Using the unnamed code with HSE06, the density of states near the Fermi level and work function were calculated for 11 films that contain zirconium, and the results are gathered in the table. The geometries were taken from an earlier relaxation carried out with r2SCAN.

```
crystal,crystal structure,film,DOS within 0.2 eV of the Fermi level (states/eV per atom),work function (eV)
ZrCoBC(100),P4/nmm,8.4 Å,0.239,4.27
Zr3O2(10-11),R-3c,9.2 Å,0.423,2.81
ZrB2(10-11),P6/mmm,10.8 Å,0.223,4.13
Zr3Ti3SiGe2(10-10),P-62m,18.2 Å,0.493,3.46
Zr2Sb(100),I4/mmm,6.1 Å,1.028,3.49
Zr3NbC2N2(11-20),R-3m,4.8 Å,0.261,3.01
Zr6ZnSb2(10-10),P-62m,6.6 Å,0.992,3.55
Zr4AgAu(101),P4/mmm,12.5 Å,0.574,3.14
ZrO(10-10),P-62m,16.7 Å,0.251,3.67
Zr2TaGe2(100),P4/mbm,6.9 Å,0.624,3.78
Zr2TaSiC4(11-20),P3m1,8.5 Å,0.219,3.11
```

The highest density of states near the Fermi level in the table belongs to Zr2Sb(100) (1.028 states/eV per atom), and the lowest to Zr2TaSiC4(11-20) (0.219 states/eV per atom). No obvious connection between the density of states near the Fermi level and the work function emerges from these values.